# Current results on band gap, electron affinity and ionisation energy for films that contain lead

This report covers 6 films that contain lead. For each of them I calculated the band gap, electron affinity and ionisation energy with rSCAN in VASP, and the table gives the values. Before these calculations, the structures had been relaxed with PBE.

| crystal | crystal structure | film | band gap (eV) | electron affinity (eV) | ionisation energy (eV) |
|---|---|---|---|---|---|
| BaPbSeS(11-20) | R3m | 9.0 Å | 2.204 | 2.1 | 4.33 |
| SiPbC2(11-20) | P3m1 | 6.8 Å | 0.174 | 4.7 | 4.92 |
| Pb5SeS4(010) | C2/m | 8.6 Å | 1.602 | 3.3 | 4.91 |
| Pb5Se4S(100) | Immm | 8.7 Å | 1.368 | 3.6 | 5.01 |
| PbSe(110) | rock salt | 13.2 Å | 1.185 | 3.7 | 4.92 |
| PbS(110) | rock salt | 8.5 Å | 1.656 | 3.3 | 4.92 |

On the whole, a smaller electron affinity is mostly found in the crystals whose band gap is larger. The band gap ranges from 0.174 eV for SiPbC2(11-20) to 2.204 eV for BaPbSeS(11-20).